Crystals of three elements compared by minimum direct gaps

The table lists the minimum direct gaps of 14 crystals of three elements, which we calculate with r2SCAN+D3(BJ) in GPAW. A relaxation with r2SCAN provides the crystal structures used here. The mean atomic mass follows from the formula alone and is not a result of the calculations.

| crystal | structure | mean atomic mass (u) | minimum direct gap (eV) |
|---|---|---|---|
| Cd2TeSe | Cm | 107.85 | 0.92 |
| GaInAs2 | P-4m2 | 83.60 | 0.31 |
| In3AsP2 | Cm | 80.22 | 0.73 |
| Ga3InAs4 | Amm2 | 77.96 | 0.43 |
| AlGa4As5 | Cm | 68.05 | 1.31 |
| Ga3AsP2 | Cm | 57.67 | 1.50 |
| AlAgS2 | I-42d | 49.74 | 2.49 |
| LiSbS2 | C2/c | 48.21 | 0.51 |
| Al3As2P | P3m1 | 43.63 | 2.75 |
| NaSbO3 | Cmcm | 38.55 | 1.74 |
| Al3AsP2 | Cm | 36.30 | 2.36 |
| B5As2P3 | C2 | 29.68 | 2.38 |
| B3AsP2 | Cm | 28.22 | 1.52 |
| NaHF2 | R-3m | 15.50 | 7.96 |

In most cases, the crystal with the larger minimum direct gap has the lower mean atomic mass. AlAgS2 departs from this trend: its minimum direct gap is larger than that of B3AsP2 (2.49 eV against 1.52 eV), yet its mean atomic mass is higher (49.74 u against 28.22 u). With 7.96 eV, NaHF2 tops the table in minimum direct gap, and GaInAs2 comes last with 0.31 eV.